Calculations with r2SCAN+D3(BJ) in the unnamed code gave the minimum direct gap, ionisation energy and electron affinity listed here. The table holds 10 films that contain oxygen. Before these calculations, the structures had been relaxed with r2SCAN.

| crystal | crystal structure | film | minimum direct gap (eV) | ionisation energy (eV) | electron affinity (eV) |
|---|---|---|---|---|---|
| NbAlO4(010) | Pbcn | 5.6 Å | 4.431 | 7.755 | 3.413 |
| La3LuO6(010) | Cm | 3.8 Å | 3.345 | 4.329 | 1.125 |
| LuGaO3(11-20) | R3c | 5.4 Å | 3.235 | 6.586 | 3.351 |
| KSbO3(10-11) | R-3 | 18.2 Å | 3.206 | 5.020 | 1.814 |
| SrBiIO2(100) | Cmcm | 5.9 Å | 3.144 | 6.562 | 3.419 |
| Sr2GaSbO6(100) | I4/m | 5.5 Å | 2.660 | 5.443 | 2.930 |
| Al2Ga2GeO8(001) | C2/m | 15.2 Å | 2.159 | 6.993 | 4.843 |
| Ga2O3(001) | C2/m | 22.6 Å | 1.764 | 7.063 | 5.321 |
| Sr2HfSiO6(110) | Fm-3m | 10.9 Å | 1.753 | 5.300 | 3.547 |
| CdSnO3(11-20) | R-3 | 11.0 Å | 1.613 | 7.046 | 5.433 |

There is a tendency here. A larger electron affinity mostly means a smaller minimum direct gap. Compare NbAlO4(010) with KSbO3(10-11). NbAlO4(010) has the larger electron affinity: 3.413 eV against 1.814 eV. Its minimum direct gap is larger, though: 4.431 eV against 3.206 eV. The electron affinity ranges from 1.125 eV for La3LuO6(010) to 5.433 eV for CdSnO3(11-20).